# Calculated density and effective hole mass for crystals of four elements

Each row holds one of 17 crystals of four elements, with its density and effective hole mass as calculated by PBEsol in the unnamed plane-wave code.

| crystal | structure | density (g/cm³) | hole mass (mₑ) |
|---|---|---|---|
| Ga10SbAs2P7 | Pm | 4.61 | 0.202 |
| HfZn2SiO6 | R3 | 7.24 | 2.962 |
| Al2CuPSe2 | I-4m2 | 4.04 | 0.408 |
| Ga2BSbAs2 | P3m1 | 5.55 | 0.127 |
| KLaHf2O6 | Amm2 | 7.62 | 1.369 |
| TaNbAg2O6 | R3 | 8.12 | 1.759 |
| MgZnSn2O6 | R3 | 6.17 | 2.028 |
| Sn4P4I3Br | Cm | 5.02 | 0.594 |
| HfSiSn2O8 | P3m1 | 3.09 | 3.277 |
| Sc3AlBN5 | Cm | 3.90 | 0.610 |
| Hf2InPt2Sb | I-42d | 12.98 | 0.418 |
| MgZnHgTe3 | P3m1 | 5.84 | 0.110 |
| Al2CuAsS2 | I-4m2 | 3.63 | 0.450 |
| LaAl2BiO6 | I-42m | 7.70 | 1.207 |
| Al5GaAs3P3 | P3m1 | 3.35 | 0.287 |
| AlGa2InP4 | Amm2 | 3.93 | 0.239 |
| LiInSeS | I2_12_12_1 | 4.03 | 0.600 |

At 12.98 g/cm³, the density of Hf2InPt2Sb is the highest in the table. HfSiSn2O8 sits at the other end with 3.09 g/cm³. The effective hole mass and the density show no clear relation in this table. The mean density is 7.73 g/cm³ among the 4 crystals that contain hafnium and 5.07 g/cm³ among the others.